## Calculated values of density, formation energy and mean nearest-neighbour distance for crystals of space group Pm that contain sulfur

All values in the table below are results of calculations with PET-OMat-S in UPET. They give the density, formation energy and mean nearest-neighbour distance of 7 crystals of space group Pm that contain sulfur.

| crystal | density (g/cm³) | formation energy (eV/atom) | mean nearest-neighbour distance (Å) |
|---|---|---|---|
| EuGa2Se2S2 | 4.789 | −1.0733 | 2.4657 |
| Cd4SeS3 | 4.791 | −0.6385 | 2.5832 |
| Zn4Te2SeS | 5.099 | −0.5877 | 2.4827 |
| Zn2Pb2Se3S | 6.750 | −0.4821 | 2.6317 |
| Fe2Sb2PS | 6.865 | −0.2345 | 2.3525 |
| Cd2Pb2Se3S | 7.226 | −0.5145 | 2.8761 |
| Hg2Pb2Se3S | 7.444 | −0.3250 | 2.7375 |

The highest formation energy in the table belongs to Fe2Sb2PS, with −0.2345 eV/atom, and the lowest to EuGa2Se2S2, with −1.0733 eV/atom. The density and the formation energy tend to rise together across the table. A counterexample is provided by Cd2Pb2Se3S and Zn2Pb2Se3S. The density is 7.226 g/cm³ for Cd2Pb2Se3S and 6.750 g/cm³ for Zn2Pb2Se3S, so that of Cd2Pb2Se3S is higher. The formation energy is −0.5145 eV/atom for Cd2Pb2Se3S and −0.4821 eV/atom for Zn2Pb2Se3S, so that of Cd2Pb2Se3S is lower.